Crystals with the half-Heusler structure compared by formation energy, lattice thermal conductivity at 300 K, density and lattice parameter a

The table below lists the formation energy, lattice thermal conductivity at 300 K, density and lattice parameter a of 7 crystals with the half-Heusler structure, all calculated with PET-OMat-S+D3(BJ) in UPET.

```
crystal  formation energy (eV/atom)  lattice thermal conductivity at 300 K (W/(m K))  density (g/cm³)   a (Å)
TiCoBi                        -0.32                                               32            9.924  5.9566
TiCoAs                        -0.88                                               32            7.102  5.5393
NbFeSb                        -0.37                                               30            8.760  5.8975
TiPdGe                        -0.61                                               28            7.370  5.8917
TaFeSb                        -0.33                                               27           11.635  5.8933
TiCoSb                        -0.70                                               27            7.707  5.8185
VFeSb                         -0.24                                               25            8.109  5.7206
```

The density and the lattice parameter a tend to rise together: a higher density mostly goes with a larger lattice parameter a. One case running against this is VFeSb, whose density (8.109 g/cm³) exceeds that of TiPdGe (7.370 g/cm³) while its lattice parameter a (5.7206 Å) is smaller than that of TiPdGe (5.8917 Å). Of the crystals listed, TaFeSb has the highest density (11.635 g/cm³) and TiCoAs the lowest (7.102 g/cm³).